Here are 14 crystals of three elements, with their band gaps as calculated with SCAN using GPAW. Structural relaxation was done beforehand, with PBEsol. Mean atomic mass comes straight from the formula rather than from the calculations.

| crystal | structure | band gap (eV) | mean atomic mass (u) |
|---|---|---|---|
| ScTaRu2 | Heusler | 0.000 | 107.01 |
| HgSnS2 | R-3m | 0.000 | 95.86 |
| SnSbCl | P3m1 | 0.000 | 91.97 |
| Cd4Se3S | P-43m | 1.064 | 89.83 |
| HfTiSi | P6_3/mmc | 0.000 | 84.81 |
| AlAgSe2 | I-42d | 1.633 | 73.20 |
| Cu2ICl | P-4m2 | 1.132 | 72.36 |
| Ga4SbP3 | P-43m | 0.681 | 61.70 |
| K2PtCl6 | Fm-3m | 2.206 | 54.00 |
| IrMoO5 | Amm2 | 0.000 | 52.60 |
| NbSi2B | R3m | 0.000 | 39.97 |
| SrTiO3 | I4/mcm | 2.421 | 36.70 |
| RbNaF2 | P4/mmm | 5.436 | 36.61 |
| Al2GaN3 | Cm | 3.925 | 27.62 |

Although SrTiO3 and RbNaF2 share nearly the same mean atomic mass (36.70 u and 36.61 u), they differ clearly in band gap, with 2.421 eV and 5.436 eV. As a rule, the band gap falls as the mean atomic mass rises in this table. The tendency has exceptions, among them AlAgSe2 and NbSi2B. Although the mean atomic mass of AlAgSe2 is higher, at 73.20 u against 39.97 u, its band gap is larger: 1.633 eV against 0.000 eV.